The table below lists the band gaps of 8 crystals that contain zinc, calculated with HSEsol in VASP 6.6.1. These calculations start from structures relaxed with r2SCAN. The mean atomic mass follows from the formula alone and is not computed.

```
crystal             band gap (eV)  mean atomic mass (u)
ZnWO4 (P2/c)                4.261                    52
Zn3SeS2 (P6_3mc)            2.652                    57
MgZnCdO3 (Cm)               2.285                    42
MgZn3CdSe5 (Imm2)           2.167                    73
Mg3ZnTe4 (Cmmm)             0.808                    81
ZnCd2Hg3Te6 (P1)            0.630                   138
ZnHgTeSe (R3m)              0.486                   118
ZnSn2Pb3Se6 (P4mm)          0.459                   117
```

The band gap ranges from 0.459 eV for ZnSn2Pb3Se6 to 4.261 eV for ZnWO4. In general, the higher the mean atomic mass, the smaller the band gap, although the trend is not strict. An exception: ZnCd2Hg3Te6 has a higher mean atomic mass than ZnSn2Pb3Se6 (138 u and 117 u), but the band gap of ZnCd2Hg3Te6, 0.630 eV, is larger than that of ZnSn2Pb3Se6, 0.459 eV. The 3 crystals that contain tellurium have a mean band gap of 0.641 eV. The others have a mean of 2.365 eV. Whether every crystal in the list can be made is not decided by such calculations. Some of them are purely hypothetical.